### Crystals that contain tungsten: shear modulus, elastic constant C13 and elastic constant C44

Listed: 8 crystals that contain tungsten, with their shear modulus, elastic constant C13 and elastic constant C44 from PBE+D3(BJ) calculations in the unnamed plane-wave code. No calculation is needed for the mean atomic mass, which follows from the formula.

```json
[
  {"crystal": "WTeS (P6_3mc)", "mean atomic mass (u)": 114.5, "shear modulus (GPa)": 49, "C13 (GPa)": 14.9, "C44 (GPa)": 28.6},
  {"crystal": "ReWSeS3 (P3m1)", "mean atomic mass (u)": 90.9, "shear modulus (GPa)": 30, "C13 (GPa)": 15.6, "C44 (GPa)": 23.1},
  {"crystal": "TaWSe3S (P3m1)", "mean atomic mass (u)": 105.6, "shear modulus (GPa)": 36, "C13 (GPa)": 10.9, "C44 (GPa)": 15.3},
  {"crystal": "TaWSeS3 (P3m1)", "mean atomic mass (u)": 90.0, "shear modulus (GPa)": 38, "C13 (GPa)": 9.0, "C44 (GPa)": 14.4},
  {"crystal": "NbWSeS3 (P3m1)", "mean atomic mass (u)": 75.3, "shear modulus (GPa)": 37, "C13 (GPa)": 9.7, "C44 (GPa)": 13.8},
  {"crystal": "ZrWTe2S2 (P-6m2)", "mean atomic mass (u)": 99.1, "shear modulus (GPa)": 24, "C13 (GPa)": 16.6, "C44 (GPa)": 11.8},
  {"crystal": "WMoO4 (P-3m1)", "mean atomic mass (u)": 57.3, "shear modulus (GPa)": 58, "C13 (GPa)": 9.3, "C44 (GPa)": 10.0},
  {"crystal": "WSnSeS3 (P3m1)", "mean atomic mass (u)": 79.6, "shear modulus (GPa)": 22, "C13 (GPa)": 24.3, "C44 (GPa)": 7.5}
]
```

WSnSeS3 has the highest elastic constant C13 in the table, 24.3 GPa, and TaWSeS3 the lowest, 9.0 GPa. The elastic constant C13 tends to be lower where the shear modulus is higher. Counterexample: WTeS and NbWSeS3. Shear modulus: 49 GPa and 37 GPa. Elastic constant C13: 14.9 GPa and 9.7 GPa. So WTeS has the higher shear modulus and yet the higher elastic constant C13. These calculations do not show whether all of these crystals can be made. Some of them exist only on paper.